Calculated elastic constant C11, mean nearest-neighbour distance and elastic constant C12 of crystals with the half-Heusler structure

The elastic constant C11, mean nearest-neighbour distance and elastic constant C12 shown below were computed for 11 crystals with the half-Heusler structure using SevenNet-0 in SevenNet.

| crystal | C11 (GPa) | mean nearest-neighbour distance (Å) | C12 (GPa) |
|---|---|---|---|
| KInIr | 84 | 2.95 | 21.0 |
| LiMgBi | 38 | 2.86 | 30.0 |
| AlInAu | 91 | 2.77 | 69.4 |
| LuNiSb | 159 | 2.71 | 70.4 |
| ZrNiSn | 170 | 2.67 | 89.7 |
| AlCuAg | 106 | 2.57 | 90.1 |
| AlCuAu | 107 | 2.56 | 120.3 |
| ZrCoP | 258 | 2.48 | 119.7 |
| TaNiSi | 232 | 2.44 | 122.4 |
| VNiSi | 215 | 2.37 | 149.0 |
| ScHF | 62 | 2.23 | 59.2 |

Among these crystals, KInIr has the largest mean nearest-neighbour distance, at 2.95 Å, while ScHF has the smallest, at 2.23 Å. In most cases, a crystal with a larger mean nearest-neighbour distance than another has a lower elastic constant C12. Among the departures from this tendency is AlCuAg. Its mean nearest-neighbour distance of 2.57 Å exceeds the 2.23 Å of ScHF, whereas its elastic constant C12 (90.1 GPa) is higher than the 59.2 GPa found for ScHF.